# Volumes per atom of crystals that contain titanium, a worked exercise

The volumes per atom of 15 crystals that contain titanium appear in the table that follows. They come from calculations with PET-MAD-S 1.6, carried out in UPET. The mean atomic mass is simply worked out from the formula, and so stands apart from the calculated values.

| crystal | structure | volume per atom (Å³) | mean atomic mass (u) |
|---|---|---|---|
| TiRu5W4 | P4/mmm | 14.709 | 128.9 |
| Ti3Au | Pm-3n | 16.603 | 85.1 |
| Hf3TiN4 | R-3m | 11.130 | 79.9 |
| Ti2Ta4WC7 | Cm | 10.726 | 77.7 |
| HfTiPb2O6 | I4mm | 13.374 | 73.7 |
| TiGa3 | I4/mmm | 15.444 | 64.3 |
| TiVWC2 | R3m | 11.088 | 61.3 |
| Hf2TiWO8 | C2/m | 11.759 | 59.7 |
| Ti3Ta2Al11 | P4mm | 15.780 | 50.1 |
| TiWO4 | Cm | 12.390 | 49.3 |
| Ti2TaAl6 | C222 | 16.435 | 48.7 |
| Ti3WC4 | I4/mmm | 10.174 | 46.9 |
| TiMoSi4 | Amm2 | 13.801 | 42.7 |
| ZrHfTi2O8 | Cm | 13.304 | 41.1 |
| Ti4CS | I-4m2 | 15.179 | 39.3 |

No crystal in the table exceeds the volume per atom of Ti3Au, which is 16.603 Å³, and none falls below that of Ti3WC4, which is 10.174 Å³. Knowing the mean atomic mass of a crystal in this table tells us little about its volume per atom. Compare TiWO4 and Ti2TaAl6. Their mean atomic masses are nearly equal (49.3 u and 48.7 u), whereas the volume per atom is 12.390 Å³ for the one and 16.435 Å³ for the other.

Calculations of this sort leave open whether all of these crystals can be made. Some of them exist only on paper.